Calculated c-axis Drude plasma energy and transverse speed of sound across crystals that contain aluminium

The values of c-axis Drude plasma energy and transverse speed of sound in the table come from r2SCAN calculations in the unnamed plane-wave code on 10 crystals that contain aluminium.

| crystal | structure | c-axis Drude plasma energy (eV) | transverse speed of sound (km/s) |
|---|---|---|---|
| Al3CuPt | P3m1 | 4.8 | 3.311 |
| Al2CuPt | P3m1 | 7.2 | 2.294 |
| AlCuAg | P3m1 | 8.2 | 2.268 |
| AlIr2W | P4/mmm | 5.9 | 3.211 |
| TiAlIr | I4mm | 3.9 | 2.925 |
| TiAl2Cu | P4/mmm | 5.2 | 4.206 |
| Al2CuRu | P4/mmm | 5.1 | 3.755 |
| TiTaAlMo | P4mm | 3.2 | 2.996 |
| TaAl2Rh | P4/mmm | 4.2 | 2.927 |
| AlCu2Pt | P-3m1 | 4.4 | 2.513 |

We find no clear link between the transverse speed of sound and the c-axis Drude plasma energy in this set. Splitting the table, we find a mean c-axis Drude plasma energy of 4.1 eV for the 3 crystals that contain titanium and of 5.7 eV for all others. Of all entries, AlCuAg has the highest c-axis Drude plasma energy, at 8.2 eV, and TiTaAlMo has the lowest, at 3.2 eV.